**Calculated densities of states near the Fermi level of crystals of space group Cmcm**

For 7 crystals of space group Cmcm, the densities of states near the Fermi level were computed at the PBE level with CP2K. The results are collected in the table. No calculation is required for the mean atomic mass, which is determined by the formula.

```
crystal  mean atomic mass (u)  DOS within 0.2 eV of the Fermi level (states/eV per atom)
TiAl                     37.4                                                      0.790
ZrAl                     59.1                                                      0.715
HfAl                    102.7                                                      0.565
ScGe                     58.8                                                      0.513
CaSn                     79.4                                                      0.507
V2B3                     26.9                                                      0.402
YAlGe                    62.8                                                      0.272
```

The density of states near the Fermi level ranges from 0.272 states/eV per atom for YAlGe to 0.790 states/eV per atom for TiAl. The mean atomic mass and the density of states near the Fermi level do not appear to be related in any clear way here. When one element is replaced by its heavier group homologues, as in TiAl 0.790 states/eV per atom, ZrAl 0.715 states/eV per atom, HfAl 0.565 states/eV per atom, the density of states near the Fermi level is found to decrease at each step.